**Crystals that contain barium: volume per atom, density and formation energy**

The table holds calculated volume per atom, density and formation energy of 10 crystals that contain barium. Method: SevenNet-0+D3(BJ). Program: SevenNet 0.13.0.

| crystal | volume per atom (Å³) | density (g/cm³) | formation energy (eV/atom) |
|---|---|---|---|
| Ba2HfTiO6 (Fm-3m) | 13.687 | 7.24 | -3.37 |
| Ba2ZrTiO6 (Fm-3m) | 13.936 | 6.07 | -3.29 |
| BaSrZrTiO6 (P4_2/m) | 13.566 | 5.63 | -3.29 |
| Ba2ScNbO6 (P4/mmm) | 14.275 | 5.92 | -3.15 |
| BaAl2O4 (P6_322) | 15.080 | 4.02 | -3.15 |
| BaIF (P4/nmm) | 28.948 | 5.42 | -3.12 |
| BaZrAl2O6 (R32) | 10.896 | 5.77 | -2.99 |
| BaSrZrSnO6 (P4_2/mmc) | 14.411 | 6.12 | -2.87 |
| Ba2AlGa3O8 (P3) | 15.926 | 4.76 | -2.50 |
| Ba4CdO5 (I4/mmm) | 19.983 | 6.16 | -2.32 |

The density is highest for Ba2HfTiO6 (7.24 g/cm³) and lowest for BaAl2O4 (4.02 g/cm³). Sorting by density gives no clear order in the volume per atom. We compute density as mean atomic mass over volume per atom. Mass is in u and volume in Å³. The factor 1.6605 converts the result to g/cm³.